## Data set: films with (100) faces and their work function and density of states near the Fermi level

The work function and density of states near the Fermi level of 9 films with (100) faces are given below. These values come from calculations with PBE in VASP 6.6.1. The geometries used here come from an earlier relaxation with PBEsol.

```
crystal	crystal structure	film	work function (eV)	DOS within 0.2 eV of the Fermi level (states/eV per atom)
BaAl4(100)	I4/mmm	4.5 Å	3.43	0.71
TaMo(100)	Cmmm	9.6 Å	3.89	1.22
Al6Cu(100)	C2/m	11.2 Å	4.15	0.40
TaNbN2(100)	Imm2	7.3 Å	4.23	0.52
InFe2Sb(100)	P2_1	5.0 Å	4.23	0.88
NiGe(100)	Pnma	5.3 Å	4.45	0.62
NiPdSi2(100)	Pmn2_1	8.5 Å	4.74	0.41
CoNiSi2(100)	P2_1	13.2 Å	4.93	0.35
RuB2(100)	Pmmn	8.5 Å	5.05	0.29
```

- Next we compare the work function with the density of states near the Fermi level. Crystals with a larger work function mostly have a lower density of states near the Fermi level.
- An exception to the trend: NiGe(100) has a larger work function than Al6Cu(100) (4.45 eV against 4.15 eV), but a higher density of states near the Fermi level (0.62 states/eV per atom against 0.40 states/eV per atom).
- The highest density of states near the Fermi level in the table belongs to TaMo(100), at 1.22 states/eV per atom. The lowest belongs to RuB2(100), at 0.29 states/eV per atom.